Each of the 6 crystals of space group P-6m2 that contain iridium below appears with its lattice parameter c, product of resistivity and mean free path and c-axis Drude plasma energy, computed with r2SCAN in the unnamed plane-wave code.

| crystal | c (Å) | resistivity × mean free path (×10⁻¹⁶ Ω m²) | c-axis Drude plasma energy (eV) |
|---|---|---|---|
| IrRu5 | 12.8465 | 5.05 | 8.06 |
| Ag3Ir | 9.6687 | 8.76 | 5.52 |
| IrMo3 | 9.3376 | 6.66 | 5.09 |
| Pt3Ir | 9.2758 | 4.96 | 6.08 |
| Ir3Mo | 8.8526 | 6.71 | 5.02 |
| IrRu3 | 8.5923 | 5.31 | 7.25 |

Of all entries, Ag3Ir has the largest product of resistivity and mean free path (8.76 ×10⁻¹⁶ Ω m²) and Pt3Ir the smallest (4.96 ×10⁻¹⁶ Ω m²). In general, a higher c-axis Drude plasma energy goes with a smaller product of resistivity and mean free path in this table, though not in every case. Compared with Pt3Ir, IrRu5 has the higher c-axis Drude plasma energy (8.06 eV against 6.08 eV), but its product of resistivity and mean free path, 5.05 ×10⁻¹⁶ Ω m², is larger than the 4.96 ×10⁻¹⁶ Ω m² of Pt3Ir.